Comparison of crystals that contain barium by minimum optical phonon frequency, mean nearest-neighbour distance, maximum zone-centre phonon frequency without LO shift and band gap

We calculate minimum optical phonon frequency, mean nearest-neighbour distance, maximum zone-centre phonon frequency without LO shift and band gap for 8 crystals that contain barium with LDA, using SIESTA 5.4.2, and list them below.

| crystal | structure | min. optical phonon at Γ (cm⁻¹) | mean nearest-neighbour distance (Å) | max. phonon at Γ, no LO shift (cm⁻¹) | band gap (eV) |
|---|---|---|---|---|---|
| BaPb2P2 | P-3m1 | 58 | 2.87 | 218.4 | 0.00 |
| BaAu5 | P6/mmm | 53 | 2.88 | 187.9 | 0.00 |
| Ba2ZrS4 | I4/mmm | −59 | 2.64 | 390.1 | 0.31 |
| Ba2ZnN2 | I4/mmm | 74 | 2.13 | 655.4 | 0.35 |
| BaSe2 | I4/mmm | 35 | 2.73 | 263.2 | 0.63 |
| BaTiO3 | P4mm | −90 | 2.09 | 506.4 | 1.77 |
| BaTiO3 | R3m | 151 | 2.07 | 508.8 | 2.03 |
| Ba2TaBiO6 | I4/m | −30 | 2.16 | 789.6 | 2.67 |

As a rule, where the maximum zone-centre phonon frequency without LO shift is higher, the band gap is larger too. Not every pair follows the rule. The maximum zone-centre phonon frequency without LO shift of Ba2ZnN2 is higher than that of BaTiO3 (P4mm), 655.4 cm⁻¹ against 506.4 cm⁻¹, yet its band gap, 0.35 eV, is smaller than that of BaTiO3 (P4mm), 1.77 eV. The mean band gap is 2.16 eV for the 3 crystals that contain oxygen and 0.26 eV for all others.

With LDA, calculated band gaps tend to fall below measured values. The table lists imaginary frequencies as negative numbers. Where one appears, the structure is not stable in this form.